## Calculated values of net spin moment per atom, volume per atom and formation energy across crystals that contain rhenium

We report the net spin moment per atom, volume per atom and formation energy of 9 crystals that contain rhenium. Every value results from a calculation with PBE+U in VASP.

```
crystal               net moment per atom (μB)  volume per atom (Å³)  formation energy (eV/atom)
EuRe4B4 (P4_2/n)                           0.8                 13.20                      -0.240
Sr2MnReO6 (Fm-3m)                          0.4                 13.32                      -2.628
Cr2AgReO8 (I-4)                            0.3                 12.54                      -1.619
Ca3CoRe2O9 (Cmcm)                          0.2                 12.45                      -2.412
Sr4Co3ReO12 (P4/mmm)                       0.1                 12.29                      -2.303
Sr2CrReO6 (Fm-3m)                          0.1                 12.45                      -2.666
Co2Re2O7 (R-3m)                            0.1                 11.62                      -1.533
Ba2CrReO6 (I4/mmm)                         0.0                 13.21                      -2.616
Eu2Re3B6 (C2/c)                            0.0                 12.49                      -0.264
```

The volume per atom and the formation energy show no clear relation in this table.